### Comparing electron affinity, energy above the bulk, ionisation energy and band gap across sheets that contain indium

We calculated electron affinity, energy above the bulk, ionisation energy and band gap for 9 sheets that contain indium. The method was rev-vdW-DF2 and the program was VASP. The results are collected in the table below.

| crystal | form | electron affinity (eV) | energy above the bulk (J/m²) | ionisation energy (eV) | band gap (eV) |
|---|---|---|---|---|---|
| InBr3 | single layer | 4.61 | 0.2 | 7.413 | 2.80 |
| Ga3In3Se4S2 | single layer | 4.57 | 0.2 | 6.120 | 1.55 |
| GaIn3Se3S | single layer | 4.75 | 0.3 | 6.196 | 1.45 |
| InS | single layer | 4.82 | 0.3 | 6.581 | 1.76 |
| GaInS3 | single layer | 4.95 | 0.3 | 6.925 | 1.97 |
| InSiTe3 | 3 layers | 4.86 | 0.3 | 5.281 | 0.42 |
| In2Te5 | single layer | 4.11 | 0.3 | 5.162 | 1.05 |
| InBr | single layer | 2.67 | 0.3 | 5.211 | 2.54 |
| InI | single layer | 2.76 | 0.3 | 5.040 | 2.28 |

Sorting the rows by electron affinity reveals a pattern. Crystals whose electron affinity is larger tend to have an ionisation energy that is higher, though not in every case. The tendency does not hold everywhere. Take InSiTe3 and InBr3. The electron affinity of InSiTe3 is 4.86 eV and that of InBr3 is 4.61 eV, so InSiTe3 has the larger electron affinity. Even so, the ionisation energy of InSiTe3 is lower than that of InBr3, 5.281 eV compared with 7.413 eV. It helps to look at a subset. Among the crystals, 4 contain sulfur. Their mean electron affinity is 4.77 eV, against 3.80 eV for the remaining ones. Although GaInS3 and InSiTe3 agree closely in electron affinity (4.95 eV against 4.86 eV), they differ clearly in ionisation energy. The values are 6.925 eV and 5.281 eV. The largest electron affinity in this set belongs to GaInS3, and the smallest electron affinity belongs to InBr. Their values are 4.95 eV and 2.67 eV.